The following table collects minimum direct gaps for 13 crystals of three elements. These are calculated values, obtained with PBE using FLEUR. Before these calculations, the structures had been relaxed with another method, LDA. The mean atomic mass follows from the formula alone, so it is not among the calculated results.

| crystal | structure | mean atomic mass (u) | minimum direct gap (eV) |
|---|---|---|---|
| Mg3ZnO4 | R-3m | 25 | 3.7 |
| GaAlN2 | P-6m2 | 31 | 2.2 |
| CaZnO2 | P3m1 | 34 | 1.8 |
| Al3AsP2 | Imm2 | 36 | 1.5 |
| Ga5InN6 | P-3m1 | 46 | 0.9 |
| ScInN2 | P3m1 | 47 | 1.2 |
| RbKCl2 | P4/mmm | 49 | 5.4 |
| Li2BiCl5 | I4/m | 50 | 2.3 |
| YTaO4 | P-4m2 | 56 | 3.0 |
| LaTaO4 | P-4m2 | 64 | 2.5 |
| AgBiF4 | R-3m | 65 | 2.4 |
| Al2InSb3 | P3m1 | 89 | 0.8 |
| Pb4ICl7 | Pm | 100 | 3.2 |

If we compare the minimum direct gap with the mean atomic mass, no clear pattern appears in this set of crystals. The minimum direct gap of RbKCl2, 5.4 eV, is the largest in the table, while that of Al2InSb3, 0.8 eV, is the smallest.